Minimum direct gaps of crystals of space group P2/m that contain oxygen

We calculated minimum direct gaps for 6 crystals of space group P2/m that contain oxygen with SCAN, using VASP 6.6.1. The table gives the results. The crystal structures were relaxed beforehand with PBEsol. The mean atomic mass is derived from the formula rather than computed.

| crystal | minimum direct gap (eV) | mean atomic mass (u) |
|---|---|---|
| TaVO5 | 1.3 | 44.6 |
| HfSn3O8 | 2.2 | 55.2 |
| Zr3SiO8 | 3.2 | 35.8 |
| Hf3SiO8 | 3.5 | 57.6 |
| SiGe3O8 | 2.8 | 31.2 |
| HfTi3O8 | 2.4 | 37.5 |

The minimum direct gap is largest for Hf3SiO8, at 3.5 eV, and smallest for TaVO5, at 1.3 eV. In this set, the mean atomic mass does not follow the minimum direct gap in any clear way.